## Defect formation energy, maximum shift of a host atom, gap between filled and empty levels and outward shift of the neighbours for point defects in crystals that contain sulfur

7 point defects in crystals that contain sulfur, each with its defect formation energy, maximum shift of a host atom, gap between filled and empty levels and outward shift of the neighbours. The numbers come from my rev-vdW-DF2 calculations in VASP.

| crystal | crystal structure | defect | defect formation energy (eV) | max. shift of a host atom (Å) | gap between filled and empty levels (eV) | mean outward shift of neighbours (Å) |
|---|---|---|---|---|---|---|
| ZrSeS | C2/m | S-on-Se antisite, cell of 36 atoms | −0.499 | 0.035 | 0.511 | 0.0 |
| WMoTeS3 | P3m1 | Mo-on-W antisite, cell of 24 atoms | −0.242 | 0.007 | 0.503 | 0.0 |
| Bi2Sb2Te3S3 | R3m | Te-on-S antisite (site 3 of 3), cell of 30 atoms | 0.446 | 0.129 | 0.313 | 0.1 |
| BPS4 | I222 | P vacancy, +2.4% biaxial strain in the (001) plane, cell of 35 atoms | 2.717 | 0.462 | 0.238 | −0.4 |
| WMoSe2S2 | P-6m2 | Mo-on-Se antisite, cell of 24 atoms | 4.791 | 0.061 | 0.000 | −0.1 |
| PdSeS | P2_1/c | S-on-Se antisite, cell of 24 atoms | −0.226 | 0.061 | 0.000 | 0.0 |
| GeSb2Te3S | R3m | Ge vacancy, cell of 27 atoms | 1.261 | 0.197 | 0.000 | −0.1 |

The defect formation energy and the gap between filled and empty levels tend to move in opposite directions here. Compare the P vacancy in BPS4 and the S-on-Se antisite in PdSeS. The defect formation energy of the P vacancy in BPS4 is higher (2.717 eV against −0.226 eV), but its gap between filled and empty levels, 0.238 eV, is larger than that of the S-on-Se antisite in PdSeS, 0.000 eV.

The energies assume neutral defects. Atoms added or removed come from or go to the pure elements.